Calculated minimum direct gap, electron affinity and ionisation energy of films that contain phosphorus

The minimum direct gap, electron affinity and ionisation energy of the 9 films that contain phosphorus in the following table are calculated values, obtained with LDA as implemented in CP2K 2026.2. The calculations start from structures that had already been relaxed with PBE.

```
crystal           crystal structure    film  minimum direct gap (eV)  electron affinity (eV)  ionisation energy (eV)
BP(10-10)                  wurtzite  13.8 Å                     1.49                    4.70                    5.20
Ga6As5P(010)                     Cm  12.1 Å                     0.88                    4.12                    5.00
Ga5AsP4(100)                   Imm2   3.9 Å                     1.77                    3.89                    5.66
Al2Ga2PN3(11-20)               P3m1   6.6 Å                     1.20                    4.06                    5.26
Al2SbP(11-20)                   R3m   8.3 Å                     1.22                    4.35                    5.28
Al3InP4(11-20)                 P3m1   9.9 Å                     1.66                    4.14                    5.70
GaInAsP(100)                 Pmn2_1   4.1 Å                     1.74                    3.83                    5.49
Al3SbAsP(11-20)                P3m1   4.1 Å                     1.95                    3.86                    5.73
Ga5As4P(11-20)                  R3m   4.0 Å                     1.78                    3.85                    5.39
```

Of all the crystals in the table, Al3SbAsP(11-20) shows the highest ionisation energy (5.73 eV) and Ga6As5P(010) the lowest (5.00 eV). There is a general tendency for the minimum direct gap to be larger in crystals whose ionisation energy is higher. Al3InP4(11-20) and Ga5As4P(11-20) go against this: Al3InP4(11-20) has the higher ionisation energy of the two (5.70 eV against 5.39 eV), yet its minimum direct gap is smaller (1.66 eV against 1.78 eV).